Listed below are the mean nearest-neighbour distances of 11 crystals that contain selenium, as obtained from calculations at the revPBE+D3 level with SIESTA. The mean atomic mass is determined by the formula of each crystal and is therefore independent of the calculations.

\begin{tabular}{lrrr}
\hline
crystal & structure & mean atomic mass (u) & mean nearest-neighbour distance (Å) \\
\hline
Bi2Sb2Se3S3 & R3m & 99.46 & 2.825 \\
InSe & P-6m2 & 96.90 & 2.693 \\
HgSe & zinc blende & 139.78 & 2.636 \\
Mg2Zn3Te4Se & Imm2 & 83.41 & 2.632 \\
ZnHg3Se4 & P-43m & 122.88 & 2.518 \\
GaSe & P-6m2 & 74.35 & 2.481 \\
InCuSe2 & I-42d & 84.08 & 2.480 \\
ZnSe & zinc blende & 72.18 & 2.440 \\
ZnBe2CdTe3Se & Cm & 82.20 & 2.412 \\
ZnBe2CdTe2Se2 & Cm & 76.12 & 2.373 \\
ZnBe2CdSe4 & Cm & 63.96 & 2.292 \\
\hline
\end{tabular}

On the whole, a larger mean nearest-neighbour distance is accompanied by a higher mean atomic mass. An exception is Bi2Sb2Se3S3. Its mean nearest-neighbour distance (2.825 Å) is larger than that of HgSe (2.636 Å), yet its mean atomic mass, 99.46 u, is lower than the 139.78 u of HgSe. A further exception concerns InSe and ZnHg3Se4: InSe has the larger mean nearest-neighbour distance (2.693 Å against 2.518 Å), yet its mean atomic mass is lower than that of ZnHg3Se4 (96.90 u against 122.88 u). Calculations of this kind do not establish whether all of these crystals can be made, and some of them exist only on paper.